Here we look at 16 crystals of space group Pm-3. For each one the table gives lattice parameter a and density, calculated with LDA using GPAW.

| crystal | a (Å) | density (g/cm³) |
|---|---|---|
| Nb6AlGa | 5.088 | 8.25 |
| Nb6AlSn | 5.156 | 8.52 |
| Nb6GaGe | 5.069 | 8.92 |
| AlMo6Si | 4.857 | 9.14 |
| Nb6InCd | 5.196 | 9.29 |
| AlGaMo6 | 4.881 | 9.60 |
| AlMo6Ge | 4.879 | 9.66 |
| AlMo6Sn | 4.960 | 9.82 |
| Mo6SiGe | 4.848 | 9.86 |
| Nb6SnPb | 5.234 | 10.23 |
| Nb6AuPt | 5.113 | 11.80 |
| IrMo7 | 4.929 | 11.98 |
| Ta6AlAg | 5.121 | 15.10 |
| Ta6SnSb | 5.206 | 15.61 |
| Ta7Ir | 5.134 | 17.90 |
| IrW7 | 4.963 | 20.10 |

The largest lattice parameter a in this set belongs to Nb6SnPb, and the smallest lattice parameter a belongs to Mo6SiGe. Their values are 5.234 Å and 4.848 Å. Put the density column next to the lattice parameter a column and no pattern appears. In this set there is no clear link between them. It helps to look at a subset. Among the crystals, 6 contain molybdenum. Their mean lattice parameter a is 4.892 Å, against 5.128 Å for the remaining ones.